This table collects calculated ionisation energy and electron affinity for 10 single layers. All values come from HSE06 calculations carried out in VASP. The geometries were taken from an earlier relaxation with PBE.

```
crystal      ionisation energy (eV)  electron affinity (eV)
BaSn2PbF8                     6.782                     1.4
SiC                           5.511                     2.2
WTe2                          5.029                     3.5
GaInTe2                       5.756                     3.8
ZrHf3Te4Se4                   5.166                     4.6
Bi2Sb2TeSe5                   6.058                     5.0
VBiBr6                        7.444                     5.1
Zr2PtSnS8                     7.014                     5.3
SnO2                          9.609                     5.4
HfSnS4                        7.261                     6.1
```

Of the crystals listed, SnO2 has the highest ionisation energy, at 9.609 eV, and WTe2 the lowest, at 5.029 eV. There is a general tendency for the ionisation energy to be higher in crystals with a larger electron affinity.

Compared with BaSn2PbF8, ZrHf3Te4Se4 has the larger electron affinity (4.6 eV against 1.4 eV) and yet the lower ionisation energy (5.166 eV against 6.782 eV). Averaged over the 4 crystals that contain tin, the ionisation energy is 7.667 eV. The remaining crystals average 5.827 eV.